### Energy above the bulk and mean nearest-neighbour distance across a set of sheets that contain scandium

We start from 13 sheets that contain scandium. For each of them the table gives the energy above the bulk and mean nearest-neighbour distance, calculated at the rev-vdW-DF2 level with VASP.

| crystal | form | energy above the bulk (J/m²) | mean nearest-neighbour distance (Å) |
|---|---|---|---|
| ScGe2SbS5 | 2 layers | 0.437 | 2.64 |
| ScSb3Te2Se4 | 2 layers | 0.432 | 2.82 |
| Sc2TeSe2 | 2 layers | 0.327 | 2.74 |
| Sc2Te2S | single layer | 0.325 | 2.70 |
| ScInSe3 | 3 layers | 0.464 | 2.61 |
| ScGeBiTe4 | 2 layers | 0.513 | 2.96 |
| ScGeSbTe4 | 2 layers | 0.339 | 2.93 |
| ScGe2SbSe5 | 2 layers | 0.486 | 2.76 |
| Sc4Te5Se | single layer | 0.343 | 2.80 |
| ScTaS6 | single layer | 0.439 | 2.30 |
| ScSbSe3 | single layer | 0.377 | 2.73 |
| ScAlCl6 | single layer | 0.192 | 2.36 |
| Sc2BiSbTe6 | single layer | 0.401 | 2.94 |

The energy above the bulk is highest for ScGeBiTe4, at 0.513 J/m², and lowest for ScAlCl6, at 0.192 J/m². In this table the mean nearest-neighbour distance and the energy above the bulk show no clear relation to each other. Averaged over the 4 crystals that contain germanium, the energy above the bulk is 0.444 J/m². For the remaining crystals the average is 0.367 J/m².